# Calculated Fermi velocity, mean nearest-neighbour distance and density of states near the Fermi level of crystals that contain tin

Here we collect 7 crystals that contain tin. For each one the table gives the Fermi velocity, mean nearest-neighbour distance and density of states near the Fermi level, calculated with LDA using Quantum ESPRESSO 7.5.

\begin{tabular}{lrrrr}
\hline
crystal & structure & mean Fermi velocity (×10⁵ m/s) & mean nearest-neighbour distance (Å) & DOS within 0.2 eV of the Fermi level (states/eV per atom) \\
\hline
La3Sn & Cu3Au type & 3.409 & 3.461 & 1.300 \\
SnPbBi2 & R3m & 9.942 & 3.131 & 0.535 \\
SnSb & rock salt & 13.793 & 3.018 & 0.433 \\
Pd3Sn & Fm-3m & 8.456 & 2.712 & 0.410 \\
PtSn & NiAs type & 9.812 & 2.711 & 0.357 \\
PtSn2 & fluorite & 8.877 & 2.770 & 0.342 \\
Cu3Sn & Fm-3m & 12.929 & 2.592 & 0.201 \\
\hline
\end{tabular}

The largest mean nearest-neighbour distance in the table belongs to La3Sn (3.461 Å). The smallest mean nearest-neighbour distance belongs to Cu3Sn (2.592 Å). On the whole, a higher density of states near the Fermi level goes with a larger mean nearest-neighbour distance in this table. Expect some exceptions. Not every pair follows this. For Pd3Sn the density of states near the Fermi level is 0.410 states/eV per atom and the mean nearest-neighbour distance is 2.712 Å. For PtSn2 they are 0.342 states/eV per atom and 2.770 Å. So the higher density of states near the Fermi level here comes with the smaller mean nearest-neighbour distance.